### Crystals of space group P2_1: calculated density and lattice parameter a

We calculated the density and lattice parameter a of 11 crystals of space group P2_1 with PET-OMat-S+D3(BJ) in UPET. The results are collected in the table. The mean atomic mass is not a calculated result but follows directly from the formula.

```
crystal   density (g/cm³)  mean atomic mass (u)  a (Å)
YAlInN3              5.31                  45.5   6.05
ScAlInN3             4.79                  38.1   5.89
HfVO4                7.81                  48.9   4.94
CoIrSi2             10.69                  76.8   4.55
TiGeO4               3.08                  30.7   5.45
AlGaInN3             5.70                  42.3   5.68
HfTiO4               7.60                  48.4   4.96
AlInAsN3             5.50                  43.1   5.45
NiRuSi2              7.56                  54.0   4.54
ZrHfO4               7.94                  55.6   5.13
CrI2                 5.32                 101.9   3.90
```

As a tendency, the density is higher for the crystals with a higher mean atomic mass. CrI2 does not follow this tendency: its mean atomic mass is higher than that of HfVO4 (101.9 u compared with 48.9 u), yet its density is lower (5.32 g/cm³ compared with 7.81 g/cm³). The lower density of CrI2 comes from its volume per atom of 31.82 Å³, compared with 10.40 Å³ for HfVO4. This outweighs its heavier atoms. CoIrSi2 shows the highest density in the table, 10.69 g/cm³, while TiGeO4 shows the lowest, 3.08 g/cm³.